I ran r2SCAN calculations in VASP for 8 point defects in crystals that contain phosphorus. The table gives their gap between filled and empty levels, defect formation energy and maximum atomic spin moment.

```
crystal,crystal structure,defect,gap between filled and empty levels (eV),defect formation energy (eV),max. spin moment of an atom (μB)
BPO4,I-4,"P interstitial, cell of 31 atoms",1.94,5.412,0.37
Li2PNO2,Cmc2_1,"N vacancy, cell of 47 atoms",1.22,4.443,0.20
NaPSe2,C2/m,"P-on-Se antisite (4-fold site), cell of 32 atoms",0.53,1.007,0.16
KLi2PS4,I-42m,"S-on-P antisite, cell of 32 atoms",0.25,3.889,0.12
In4AsP3,P-43m,"In-on-As antisite, cell of 32 atoms",0.00,2.922,0.31
BP,wurtzite,"B vacancy, cell of 35 atoms",0.00,4.108,0.20
GaP,R-3m,"P interstitial, cell of 29 atoms",0.00,3.952,0.20
GaIn5P6,P3m1,"In vacancy (site 3 of 5), cell of 35 atoms",0.00,4.574,0.36
```

Crystals with a higher defect formation energy mostly have a larger maximum atomic spin moment as well. It is a tendency, not a strict rule. Compare the N vacancy in Li2PNO2 with the In-on-As antisite in In4AsP3. The N vacancy in Li2PNO2 has the higher defect formation energy of the two, 4.443 eV against 2.922 eV. Its maximum atomic spin moment is still smaller, 0.20 μB against 0.31 μB. The P interstitial in BPO4 comes out with the highest defect formation energy, 5.412 eV. At the other end is the P-on-Se antisite in NaPSe2, with 1.007 eV.